Volume per atom, effective electron mass and effective hole mass results for crystals that contain selenium

This record gives calculated volume per atom, effective electron mass and effective hole mass for 12 crystals that contain selenium. The calculations were run in VASP with PBE.

| crystal | structure | volume per atom (Å³) | electron mass (mₑ) | hole mass (mₑ) |
|---|---|---|---|---|
| Pt2Sn2SeS7 | Cm | 23.4 | 0.455 | 0.754 |
| ZnBeSe2 | I-42d | 20.3 | 0.173 | 0.331 |
| Ti2Pt2SeS7 | Cm | 20.1 | 0.441 | 1.410 |
| Mg2Cd6Se5S3 | Cm | 27.6 | 0.114 | 0.344 |
| Zn6Se5S | P3m1 | 23.1 | 0.106 | 0.283 |
| La4Se3N2 | Pnnm | 26.3 | 1.066 | 1.153 |
| ZnGa2Se4 | I-4 | 25.1 | 0.134 | 0.317 |
| Zn5PbSe3S3 | P3m1 | 24.1 | 0.873 | 0.470 |
| Cs2Y2Cd2Te5Se | Amm2 | 37.8 | 0.352 | 0.396 |
| Mg2Zn4SeS5 | P3m1 | 21.7 | 0.184 | 0.649 |
| MgCd2Se2S | P-3m1 | 21.8 | 0.218 | 0.400 |
| Zn2Cd2HgSe4S | Cm | 26.5 | 0.047 | 0.113 |

The effective hole mass was largest for Ti2Pt2SeS7 (1.410 mₑ) and smallest for Zn2Cd2HgSe4S (0.113 mₑ). Crystals with a larger effective hole mass generally had a larger effective electron mass as well. Ti2Pt2SeS7 and Zn5PbSe3S3 went against this trend. Ti2Pt2SeS7 had the larger effective hole mass of the two (1.410 mₑ against 0.470 mₑ), yet its effective electron mass was smaller: 0.441 mₑ against 0.873 mₑ. Comparing Mg2Zn4SeS5 with Cs2Y2Cd2Te5Se gave one more exception. For Mg2Zn4SeS5, the effective hole mass was larger (0.649 mₑ as opposed to 0.396 mₑ), whereas the effective electron mass was smaller (0.184 mₑ as opposed to 0.352 mₑ). Averaged over the 6 crystals that contain zinc, the effective hole mass was 0.360 mₑ. For the rest it was 0.743 mₑ.